The table below lists density, elastic constant C12 and maximum zone-centre phonon frequency without LO shift for 10 crystals of space group P-6m2 that contain arsenic. All values are calculated, using r2SCAN in the unnamed code.

| crystal | density (g/cm³) | C12 (GPa) | max. phonon at Γ, no LO shift (cm⁻¹) |
|---|---|---|---|
| Mo2AsP | 8.11 | 116 | 414.63 |
| RbGe2AsBr2 | 4.55 | 26 | 200.41 |
| Mo2AsN | 9.06 | 134 | 445.95 |
| Ta2AsP | 11.73 | 113 | 369.56 |
| RbSn2AsBr2 | 4.77 | 24 | 158.87 |
| CsBa2AsBr2 | 4.29 | 18 | 159.43 |
| Mo2SbAs | 9.04 | 97 | 273.38 |
| Nb2AsP | 7.21 | 103 | 351.82 |
| RbSr2AsBr2 | 3.86 | 20 | 181.40 |
| Mo2BAs | 8.52 | 135 | 596.09 |

The highest elastic constant C12 in the table belongs to Mo2BAs (135 GPa). The lowest belongs to CsBa2AsBr2 (18 GPa). Elastic constant C12 and maximum zone-centre phonon frequency without LO shift tend to go together. Where the elastic constant C12 is higher, the maximum zone-centre phonon frequency without LO shift is usually higher too.

RbSn2AsBr2 and CsBa2AsBr2 go against this. RbSn2AsBr2 has the higher elastic constant C12 of the two (24 GPa against 18 GPa), but its maximum zone-centre phonon frequency without LO shift is lower: 158.87 cm⁻¹ against 159.43 cm⁻¹. Of these crystals, 4 contain bromine. Their mean elastic constant C12 is 22 GPa, against 116 GPa for the rest.